The table lists the surface energy and mean nearest-neighbour distance of 15 films that contain copper, which we calculate with MACE-MPA-0 in MACE 0.3.16.

```
crystal	crystal structure	film	surface energy (J/m²)	mean nearest-neighbour distance (Å)
CaCuSb(11-20)	P6_3/mmc	6.6 Å	0.85	2.739
Al7Cu(010)	Cmmm	17.3 Å	0.83	2.705
CaZrCu2Sn2(11-20)	R3m	4.5 Å	1.01	2.688
ZrTiCu2(110)	P4/mmm	6.7 Å	1.55	2.642
NiCuSb2(11-20)	P-3m1	14.2 Å	0.70	2.567
AlCuTe2(11-20)	P3m1	4.2 Å	0.22	2.559
AlCu(11-20)	R-3m	8.2 Å	1.08	2.557
Ni6Cu2AuSn3(10-10)	P-3m1	7.3 Å	1.19	2.515
NiCu2Pt(010)	C2/m	6.6 Å	1.81	2.507
Ti2CoCuSb2(11-20)	R3m	4.2 Å	1.18	2.448
ZnCuS2(010)	Pmc2_1	6.5 Å	0.37	2.264
SrCuO2(001)	Cmcm	8.0 Å	0.77	2.044
Li2CuO2(010)	Immm	7.4 Å	0.67	1.943
InCuO2(11-20)	R-3m	8.3 Å	0.84	1.926
CuPtO2(110)	Pmna	4.9 Å	1.09	1.902
```

In this table, the surface energy and the mean nearest-neighbour distance show no clear relation.